### Calculated elastic constant C44, bulk modulus and mean nearest-neighbour distance of crystals of two elements

Below are elastic constant C44, bulk modulus and mean nearest-neighbour distance for 13 crystals of two elements, as obtained from calculations with r2SCAN+D3(BJ) in VASP. The mean atomic mass follows directly from the composition and is not a calculation result.

```
crystal             mean atomic mass (u)  C44 (GPa)  bulk modulus (GPa)  mean nearest-neighbour distance (Å)
SrSe (rock salt)                   83.30         23                46.7                               3.1200
ZrTe2 (CdI2 type)                 115.47         15                26.9                               2.9024
HfTe2 (CdI2 type)                 144.56         13                26.2                               2.8776
SnAs (rock salt)                   96.82         28                78.6                               2.8544
Sb4Se3 (R-3m)                     103.42         26                36.1                               2.8534
CdTe (zinc blende)                120.00         20                42.3                               2.8245
TiTe2 (CdI2 type)                 101.02         18                33.0                               2.7620
AlSb (Pa-3)                        74.37         39                57.0                               2.6328
MgCl2 (CdI2 type)                  31.74          6                25.2                               2.4904
HgF (I4/mmm)                      109.79         13                55.5                               2.1775
SiS2 (P4_2/nmc)                    30.74         12                37.5                               2.1446
GaN (wurtzite)                     41.87        100               201.3                               1.9438
HSe (P4_12_12)                     39.99         10                11.1                               1.4838
```

- GaN has the highest elastic constant C44, at 100 GPa. MgCl2 has the lowest, at 6 GPa.
- A higher bulk modulus mostly goes with a higher elastic constant C44 in this table.
- HgF and Sb4Se3 do not follow this tendency. HgF has the higher bulk modulus (55.5 GPa against 36.1 GPa), but its elastic constant C44 is lower (13 GPa against 26 GPa).
- The comparison of SiS2 with ZrTe2 runs against the tendency too: bulk modulus is 37.5 GPa for SiS2 and 26.9 GPa for ZrTe2, so SiS2 has the higher bulk modulus, but elastic constant C44 is 12 GPa for SiS2 and 15 GPa for ZrTe2, which makes it lower for SiS2.
- Replacing one element by the next member of its group lowers the elastic constant C44 at each step: TiTe2 18 GPa, ZrTe2 15 GPa, HfTe2 13 GPa.